Using r2SCAN within the unnamed code, we calculated the Poisson's ratio and minimum optical phonon frequency of 8 crystals of space group Imm2. The results are collected in the table.

```
crystal   Poisson's ratio  min. optical phonon at Γ (cm⁻¹)
ZnHg2Te3             0.33                             21.4
In3As2P              0.28                             55.9
TaNbBi2              0.34                             79.0
LuYAl2O6             0.28                             79.8
Al3AsP2              0.26                            119.5
NbMoN2               0.25                            217.9
VWN2                 0.23                            235.7
TaVN2                0.21                            282.9
```

In general, the Poisson's ratio is lower where the minimum optical phonon frequency is higher, although the relation is not strict. One departure from the trend concerns TaNbBi2 and ZnHg2Te3: the minimum optical phonon frequency of TaNbBi2 is higher (79.0 cm⁻¹ versus 21.4 cm⁻¹), yet its Poisson's ratio (0.34) is higher than that of ZnHg2Te3 (0.33).